# Mean nearest-neighbour distance, surface energy and ionisation energy of films with (11-20) faces

I used Quantum ESPRESSO with PBE to calculate the mean nearest-neighbour distance, surface energy and ionisation energy of 7 films with (11-20) faces, and the table lists the results.

\begin{tabular}{lrrrrr}
\hline
crystal & crystal structure & film & mean nearest-neighbour distance (Å) & surface energy (J/m²) & ionisation energy (eV) \\
\hline
Al2InN3(11-20) & P3m1 & 9.8 Å & 1.9054 & 1.467 & 5.2 \\
ZnCdO2(11-20) & R3m & 6.9 Å & 1.9830 & 0.610 & 5.7 \\
Al2SbAs(11-20) & P3m1 & 8.4 Å & 2.5096 & 0.474 & 5.1 \\
K2PdC2(11-20) & P-3m1 & 7.8 Å & 2.0464 & 0.359 & 3.0 \\
K2NaCl3(11-20) & P-3m1 & 4.3 Å & 2.8337 & 0.210 & 6.1 \\
BeCdHgTe3(11-20) & P3m1 & 8.9 Å & 2.6224 & 0.081 & 5.2 \\
Cs2PtI3Cl3(11-20) & R3m & 12.1 Å & 2.7598 & 0.064 & 6.0 \\
\hline
\end{tabular}

The surface energy ranges from 0.064 J/m² for Cs2PtI3Cl3(11-20) to 1.467 J/m² for Al2InN3(11-20). A larger mean nearest-neighbour distance usually goes with a lower surface energy in this table. Compared with K2PdC2(11-20), Al2SbAs(11-20) has a larger mean nearest-neighbour distance, 2.5096 Å against 2.0464 Å. Its surface energy, however, is higher: 0.474 J/m² for Al2SbAs(11-20) and 0.359 J/m² for K2PdC2(11-20).